Change in volume per atom and distance to the site's neighbours of point defects in crystals that contain silicon

For 8 point defects in crystals that contain silicon, change in volume per atom and distance to the site's neighbours were calculated with MACE-MPA-0+D3(BJ), using MACE. The table gives the results.

```
crystal    crystal structure                      defect  change in volume (%)  mean distance to neighbours (Å)
ZnAg2SiO4                 Pc  Ga-doped, cell of 32 atoms                   0.4                             1.86
SiO2                    Ima2                     6.25% N                   0.6                             1.64
Si4SnC5                  R3m                     6.67% B                   0.6                             2.07
SiC                      R3m   B-doped, cell of 40 atoms                   0.8                             1.91
Si3GeO8                 Cmmm  Al-doped, cell of 24 atoms                   1.1                             1.88
SiSe2                   Ibam  Bi-doped, cell of 48 atoms                   2.5                             2.79
Si3N4                   P31c  Sb-doped, cell of 28 atoms                   4.1                             1.96
Co2SiGe                 P2_1                      25% Sb                   4.9                             2.68
```

As a rule, where the change in volume per atom is larger, the distance to the site's neighbours is larger too. The tendency does not always hold. For Al-doped Si3GeO8, the change in volume per atom is larger than for Si4SnC5 with 6.67% B (1.1 % against 0.6 %), and still its distance to the site's neighbours is smaller (1.88 Å against 2.07 Å).